## Calculated volume per atom and density of crystals of four elements

The table lists the volume per atom and density of 14 crystals of four elements, as calculated with r2SCAN in VASP. No calculation is required for the mean atomic mass, which is determined by the formula. Calculations of this kind do not show whether all of these crystals can be made. Some of them exist only on paper.

| crystal | structure | volume per atom (Å³) | mean atomic mass (u) | density (g/cm³) |
|---|---|---|---|---|
| HfTa2WC4 | R3m | 11.21 | 97 | 14.30 |
| Hf3Nb5C7N | Amm2 | 11.58 | 69 | 9.84 |
| HfCoPdSi2 | Cmme | 14.30 | 80 | 9.29 |
| TiNbAl3Co3 | R-3m | 13.31 | 50 | 6.22 |
| CdPbSeS | P6_3mc | 28.85 | 108 | 6.20 |
| Y3Sc2GaN6 | P2/m | 13.01 | 43 | 5.43 |
| Ti2VMoSi4 | Pmmm | 14.02 | 44 | 5.25 |
| Al3In3Sb5As | Pmm2 | 31.03 | 92 | 4.95 |
| Sr2CaMoO6 | Fm-3m | 14.07 | 41 | 4.80 |
| Sc3In2As3N8 | Pm | 15.17 | 44 | 4.80 |
| Mg2GaCuTe4 | I-42m | 30.47 | 87 | 4.72 |
| ScAgTeS | I2_12_12_1 | 28.64 | 78 | 4.53 |
| TaNb2AsO10 | Amm2 | 15.90 | 43 | 4.49 |
| CsRbGa2S4 | C2 | 30.27 | 61 | 3.33 |

- Among the crystals listed, Al3In3Sb5As has the largest volume per atom, at 31.03 Å³, and HfTa2WC4 the smallest, at 11.21 Å³.
- Where the volume per atom is larger, the density is, as a rule, lower.
- An exception is formed by Al3In3Sb5As and TaNb2AsO10: the volume per atom of Al3In3Sb5As (31.03 Å³) is larger than that of TaNb2AsO10 (15.90 Å³), yet its density (4.95 g/cm³) is higher than that of TaNb2AsO10 (4.49 g/cm³).
- That Al3In3Sb5As is denser than TaNb2AsO10 in spite of its larger volume per atom is due to the mass of its atoms. Their mean is 92 u, compared with 43 u for TaNb2AsO10, and since density is the mean atomic mass divided by the volume per atom, this is sufficient to make Al3In3Sb5As the denser crystal.
- The volume per atom of HfCoPdSi2 (14.30 Å³) is nearly the same as that of Sr2CaMoO6 (14.07 Å³), but the density differs clearly: 9.29 g/cm³ against 4.80 g/cm³.